**Calculated minimum direct gaps of crystals of space group R3 that contain oxygen**

For 10 crystals of space group R3 that contain oxygen, the minimum direct gaps were calculated with HSE06, using VASP, and are listed below. All calculations start from structures relaxed earlier with r2SCAN. The mean atomic mass is taken from the formula, not calculated. Some of these crystals exist only on paper. Calculations like these do not show which of them can be made.

\begin{tabular}{lrr}
\hline
crystal & minimum direct gap (eV) & mean atomic mass (u) \\
\hline
Li2TaBiO6 & 3.176 & 50.0 \\
Li2SnTeO6 & 3.732 & 35.6 \\
TiCd2SnO6 & 3.943 & 48.7 \\
NaTi2BiO6 & 4.157 & 42.4 \\
Li2TiTeO6 & 4.397 & 28.5 \\
NaZr2BiO6 & 4.465 & 51.0 \\
NaHf2BiO6 & 4.498 & 68.5 \\
Sc2GaInO6 & 4.897 & 37.0 \\
LaLuYScO6 & 5.555 & 54.4 \\
Sc2AlInO6 & 5.648 & 32.8 \\
\hline
\end{tabular}

In the table, the minimum direct gap of Sc2AlInO6 (5.648 eV) is the largest, and that of Li2TaBiO6 (3.176 eV) the smallest. Ordering the crystals by minimum direct gap gives no recognisable order in the mean atomic mass.